Work function and density of states near the Fermi level calculated for films that contain copper

This table records the calculated work function and density of states near the Fermi level for 13 films that contain copper. All calculations were done with optB86b-vdW in VASP. The calculations started from crystal structures that had been relaxed with PBEsol.

\begin{tabular}{lrrrr}
\hline
crystal & crystal structure & film & work function (eV) & DOS within 0.2 eV of the Fermi level (states/eV per atom) \\
\hline
Ni2Cu(001) & – & 10 Å, Cu at the surface & 4.868 & 1.23 \\
NiCu(11-20) & R-3m & 7.4 Å & 4.654 & 0.99 \\
Al3CoCu(11-20) & P3m1 & 4.0 Å & 4.636 & 0.79 \\
Al2Cu(001) & – & 13 Å, Cu at the surface & 4.252 & 0.37 \\
Al4NiCu(001) & – & 13 Å, Ni at the surface & 4.505 & 0.43 \\
CuAg(001) & – & 9 Å, Ag at the surface & 4.671 & 0.28 \\
CuO(101) & P4\_2/mmc & 10.1 Å & 5.606 & 0.60 \\
ZrCuSiAs(100) & P4/nmm & 7.3 Å & 4.705 & 0.51 \\
Al4CuRh(001) & – & 13 Å, Rh at the surface & 4.550 & 0.40 \\
NiCu6(001) & – & 8 Å, Cu at the surface & 4.754 & 0.42 \\
Al3NiCu2(10-10) & P-3m1 & 14.3 Å & 4.655 & 0.26 \\
CuAg2Sn(010) & P2\_1/m & 9.1 Å & 4.622 & 0.26 \\
AlCoCu(110) & half-Heusler & 3.9 Å & 4.493 & 1.01 \\
\hline
\end{tabular}

No clear connection between the work function and the density of states near the Fermi level was found in this set. With a work function of 4.636 eV for Al3CoCu(11-20) and 4.671 eV for CuAg(001), the two crystals were close in work function, yet their density of states near the Fermi level came out clearly apart, at 0.79 states/eV per atom and 0.28 states/eV per atom.